This table holds volume per atom and density of 9 crystals of three elements. Each value is a PBE result from the unnamed code.

| crystal | structure | volume per atom (Å³) | density (g/cm³) |
|---|---|---|---|
| Ca2RuO3 | P-3m1 | 12.30 | 5.157 |
| CuPd2F | I4/mmm | 15.57 | 7.873 |
| Ca3ZrN3 | Pm-3m | 15.75 | 3.818 |
| Ge2TeO3 | P4/mmm | 19.53 | 4.547 |
| AlGa3P4 | P-4m2 | 20.88 | 3.579 |
| Mg3Zn7S10 | P1 | 21.05 | 3.358 |
| Li3Si2N | P-62m | 22.69 | 1.110 |
| La2AlF | P-3m1 | 24.44 | 5.500 |
| SnPb3S4 | R3m | 27.00 | 6.678 |

In this table, volume per atom and density show no clear relation. Mean atomic mass in u, divided by volume per atom in Å³, then multiplied by 1.6605, gives the density in g/cm³. With volume per atom values of 15.57 Å³ and 15.75 Å³, CuPd2F and Ca3ZrN3 are almost alike. In density they are not: 7.873 g/cm³ against 3.818 g/cm³.